**A table of crystals of space group P4mm that contain oxygen with their minimum direct gap and lattice parameter a**

For 9 crystals of space group P4mm that contain oxygen, the table gives the minimum direct gap and lattice parameter a. These are calculated values, obtained with LDA in CP2K. Note the difference in origin: the mean atomic mass follows from the formula, while the other values were calculated. It should be remembered that not all of these crystals are known to be makeable. Calculations of this kind cannot settle that, and some exist only on paper.

| crystal | minimum direct gap (eV) | mean atomic mass (u) | a (Å) |
|---|---|---|---|
| ZrTiGe2O6 | 2.3 | 38.03 | 3.821 |
| AlSbO3 | 1.8 | 39.35 | 3.564 |
| CaTi2PbO6 | 2.7 | 43.90 | 3.822 |
| ZrTiSn2O6 | 1.6 | 47.25 | 3.908 |
| ScBiO3 | 2.1 | 60.39 | 3.807 |
| ZrTiPb2O6 | 1.9 | 64.95 | 3.958 |
| Ti2SnPb3O9 | 2.2 | 65.34 | 3.871 |
| PbZrO3 | 2.4 | 69.28 | 4.078 |
| MgCdPb2O4 | 1.4 | 76.89 | 4.023 |

In most of the table, the mean atomic mass grows with the lattice parameter a, so that a larger lattice parameter a tends to come with a higher mean atomic mass. CaTi2PbO6 and ScBiO3 go against this. Although CaTi2PbO6 has the larger lattice parameter a of the two (3.822 Å and 3.807 Å), its mean atomic mass of 43.90 u is lower than the 60.39 u of ScBiO3. A similar lattice parameter a does not guarantee a similar mean atomic mass. CaTi2PbO6 has 3.822 Å and ScBiO3 has 3.807 Å, but their mean atomic masses are 43.90 u and 60.39 u. Along ZrTiGe2O6 3.821 Å, ZrTiSn2O6 3.908 Å, ZrTiPb2O6 3.958 Å, where a single element moves down its group, the lattice parameter a increases steadily. Splitting the table in two, we find a mean lattice parameter a of 3.950 Å for the 5 crystals that contain lead and of 3.775 Å for the rest.